For 9 films with (100) faces that contain silicon, the surface energy and work function were computed at the PBE level with VASP. The values are given in the table.

| crystal | crystal structure | film | surface energy (J/m²) | work function (eV) |
|---|---|---|---|---|
| HfSi(100) | Pnma | 3.4 Å | 2.37 | 3.190 |
| PdSi(100) | Pnma | 11.1 Å | 1.49 | 4.843 |
| NbReSi4(100) | C2/m | 15.8 Å | 1.93 | 5.082 |
| TiSi2(100) | Fddd | 7.2 Å | 2.08 | 3.895 |
| HfPtSi2(100) | Pmn2_1 | 4.1 Å | 1.17 | 4.509 |
| TiNiSiGe(100) | Pmn2_1 | 5.8 Å | 1.18 | 4.441 |
| NiPtSiGe(100) | Pmn2_1 | 5.4 Å | 1.38 | 4.628 |
| Ti2SiGe3(100) | C2 | 4.3 Å | 1.17 | 4.435 |
| NiPtSi2(100) | Pmn2_1 | 8.8 Å | 1.58 | 4.879 |

The work function and the surface energy did not follow each other in any evident way. The mean surface energy was 1.24 J/m² among the 3 crystals that contain germanium and 1.77 J/m² among the others.